Calculations with PBEsol in SIESTA give the band gaps shown here. The set holds 9 crystals that contain scandium. All structures come from an earlier relaxation with LDA. The formula fixes the mean atomic mass. It is not an output of the calculations.

```
crystal      structure  band gap (eV)  mean atomic mass (u)
CsSc3Au2Te6       C2/m          0.000                 118.9
ScHfInCo2         Cmmm          0.000                  91.2
ScRuGe           P-62m          0.000                  72.9
Sc3InN           Pm-3m          0.000                  52.7
Y6ScInN8          C2/m          0.382                  50.3
LaYSc2O6            Cm          3.178                  41.4
Sc2GaInO6        P-3m1          2.280                  37.0
ScTaSi2O8        I-4m2          3.649                  34.2
YScSi2O7            C2          4.793                  27.5
```

Group the crystals by whether they contain oxygen. There are 4 that do, with a mean band gap of 3.475 eV. The others have a mean of 0.076 eV. There is a tendency here. Crystals with a higher mean atomic mass mostly show a smaller band gap. One exception is LaYSc2O6 compared with Sc2GaInO6. The mean atomic mass of LaYSc2O6 is higher (41.4 u against 37.0 u). Its band gap, 3.178 eV, is still larger than the 2.280 eV of Sc2GaInO6.